**Survey of density and volume per atom across crystals that contain strontium**

For 13 crystals that contain strontium, the density and volume per atom were calculated with CHGNet 0.3.0 using the chgnet package, and the results are collected in the table below. The mean atomic mass listed here requires no calculation beyond averaging the atomic masses in the formula.

```
crystal	structure	density (g/cm³)	mean atomic mass (u)	volume per atom (Å³)
Sr2AlSbO6	Fm-3m	5.735	42	12.16
SrTiO3	R3m	4.926	37	12.37
SrCaZr2O6	P4/mmm	4.614	41	14.62
SrCoCO2	P4/mmm	5.550	38	11.40
Ba2SrTi3O9	Cmmm	5.600	43	12.85
SrCuTeF	P4/nmm	5.720	74	21.61
Sr3Ru2O7	I4/mmm	5.891	48	13.55
Sr3ZrTi2O9	P4/mmm	4.993	40	13.17
SrAg2Hg	Cmcm	8.313	126	25.16
SrTi2SnO6	P4/mmm	5.382	40	12.28
SrFeO2	P4/mmm	5.055	44	14.41
SrCdO2	P4/mmm	5.951	58	16.19
SrNbO3	Pnma	5.611	46	13.53
```

In terms of volume per atom, SrAg2Hg (25.16 Å³) and SrCoCO2 (11.40 Å³) mark the two ends of the range. Crystals with a larger volume per atom tend, on the whole, to have a higher mean atomic mass as well. An exception is SrCaZr2O6 compared with SrNbO3: although the volume per atom of SrCaZr2O6 is larger (14.62 Å³ against 13.53 Å³), its mean atomic mass is lower (41 u against 46 u).